Computed density of states near the Fermi level, defect formation energy, maximum shift of a host atom and outward shift of the neighbours for a set of point defects in crystals that contain carbon

For 14 point defects in crystals that contain carbon, the density of states near the Fermi level, defect formation energy, maximum shift of a host atom and outward shift of the neighbours were calculated with r2SCAN, using the unnamed plane-wave code. The results are given in the table below.

| crystal | crystal structure | defect | DOS within 0.4 eV of the Fermi level (states/eV per atom) | defect formation energy (eV) | max. shift of a host atom (Å) | mean outward shift of neighbours (Å) |
|---|---|---|---|---|---|---|
| Ta3CN2 | R32 | N vacancy, cell of 23 atoms | 0.413 | 4.05 | 0.03 | 0.024 |
| Zr6CN3 | R3 | N vacancy (site 2 of 3), cell of 29 atoms | 0.574 | 3.92 | 0.08 | 0.070 |
| Ta2WMoC4 | Amm2 | C vacancy (next to 1 Mo, 3 Ta and 2 W), cell of 23 atoms | 0.465 | 1.43 | 0.05 | 0.037 |
| Ti4HgPbC2 | P-6m2 | Ti vacancy (site 2 of 2), cell of 31 atoms | 0.506 | 4.50 | 0.11 | 0.107 |
| Si2GeC | P3m1 | Ge-on-Si antisite (4-fold site), cell of 36 atoms | 0.161 | 0.57 | 0.06 | 0.051 |
| Hf3CN2 | I4/mmm | N-on-C antisite, cell of 30 atoms | 0.229 | -1.27 | 0.02 | 0.016 |
| Ti8C5 | R-3m | Ti vacancy (3-fold site), cell of 25 atoms | 0.567 | 4.61 | 0.09 | 0.087 |
| Si4Ge3Sn4C5 | Pm | Sn vacancy (site 1 of 4), cell of 31 atoms | 0.173 | 2.63 | 0.32 | 0.254 |
| HfMoCN | P3m1 | N-on-C antisite, cell of 36 atoms | 0.362 | -1.57 | 0.02 | 0.002 |
| Zr4WC5 | R-3m | C vacancy (site 2 of 3), cell of 29 atoms | 0.263 | 1.36 | 0.10 | 0.098 |
| Ti3Ta3Al2C4 | P3m1 | C vacancy (site 2 of 4), cell of 47 atoms | 0.388 | 2.84 | 0.06 | 0.053 |
| V3Al2WC2 | P3m1 | W vacancy, cell of 31 atoms | 0.500 | 1.82 | 0.08 | -0.067 |
| Re2C | P6_3/mmc | C vacancy, cell of 23 atoms | 0.351 | 1.87 | 0.03 | -0.004 |
| NbW2Mo2C5 | P3m1 | W-on-Nb antisite, cell of 40 atoms | 0.284 | 0.10 | 0.04 | -0.036 |

In most cases, a larger maximum shift of a host atom goes together with a larger outward shift of the neighbours. Compare the W vacancy in V3Al2WC2 and the N vacancy in Ta3CN2: the maximum shift of a host atom is larger for the W vacancy in V3Al2WC2 (0.08 Å as opposed to 0.03 Å), yet the outward shift of the neighbours of the W vacancy in V3Al2WC2 is smaller, at -0.067 Å against 0.024 Å. Of the crystals in the table, the Sn vacancy in Si4Ge3Sn4C5 has the largest outward shift of the neighbours, at 0.254 Å, and the W vacancy in V3Al2WC2 has the smallest, at -0.067 Å.